Computed band gap, electron affinity and ionisation energy for sheets that contain tellurium

Calculated values of band gap, electron affinity and ionisation energy for 9 sheets that contain tellurium are collected in the table. The calculations used LDA in PySCF 2.15.1. The crystal structures were relaxed beforehand with another method, rev-vdW-DF2.

| crystal | form | band gap (eV) | electron affinity (eV) | ionisation energy (eV) |
|---|---|---|---|---|
| WTe2 | 2 layers | 1.03 | 3.72 | 4.745 |
| MoTe2 | turned 180°, Te over a hollow | 1.09 | 3.99 | 5.082 |
| GeSnTe2 | single layer | 0.73 | 4.02 | 4.750 |
| GaTe | single layer | 1.39 | 4.11 | 5.500 |
| GeSnSb4Te8 | single layer | 0.52 | 4.43 | 4.955 |
| SnSb2Te4 | parallel, Te over a deeper Te | 0.35 | 4.61 | 4.955 |
| PbBi2Te4 | parallel, Te over Bi | 0.70 | 4.62 | 5.328 |
| PbSb2Te4 | 2 layers | 0.38 | 4.65 | 5.024 |
| Sb4Te3Se3 | 2 layers | 0.25 | 4.68 | 4.931 |

As a rule, a larger electron affinity goes with a smaller band gap in this table. Against the trend, the band gap of GaTe (1.39 eV) is larger than that of WTe2 (1.03 eV), even though the electron affinity of GaTe is larger, 4.11 eV against 3.72 eV. On average, the band gap is 0.38 eV for the 4 crystals that contain antimony and 0.99 eV for the others.